Lattice parameter c, band gap and formation energy for a set of crystals of space group C222 that contain sulfur

The lattice parameter c, band gap and formation energy in this table were calculated for 7 crystals of space group C222 that contain sulfur with r2SCAN. The calculations were run in VASP.

\begin{tabular}{lrrr}
\hline
crystal & c (Å) & band gap (eV) & formation energy (eV/atom) \\
\hline
Zr3HfS8 & 7.163 & 0.7 & -1.7113 \\
Zr2HfTiS8 & 7.080 & 0.4 & -1.6050 \\
ZrTi3S8 & 6.927 & 0.0 & -1.4246 \\
Mg6Te4SeS & 6.259 & 2.7 & -1.1964 \\
ZrHfSn2S8 & 7.076 & 1.2 & -0.9774 \\
Zn6Te4SeS & 5.937 & 1.6 & -0.6471 \\
Cd6Te4SeS & 6.393 & 1.0 & -0.6136 \\
\hline
\end{tabular}

Among these crystals, Zr3HfS8 has the largest lattice parameter c, at 7.163 Å, and Zn6Te4SeS the smallest, at 5.937 Å. As a rule, though with some exceptions, the crystals with the higher formation energies have the smaller lattice parameters c. For ZrHfSn2S8 (formation energy -0.9774 eV/atom, lattice parameter c 7.076 Å) and ZrTi3S8 (formation energy -1.4246 eV/atom, lattice parameter c 6.927 Å), the tendency fails: the higher formation energy belongs to ZrHfSn2S8, yet its lattice parameter c is larger. Averaged over the 3 crystals that contain selenium, the lattice parameter c is 6.196 Å, compared with 7.061 Å for the rest.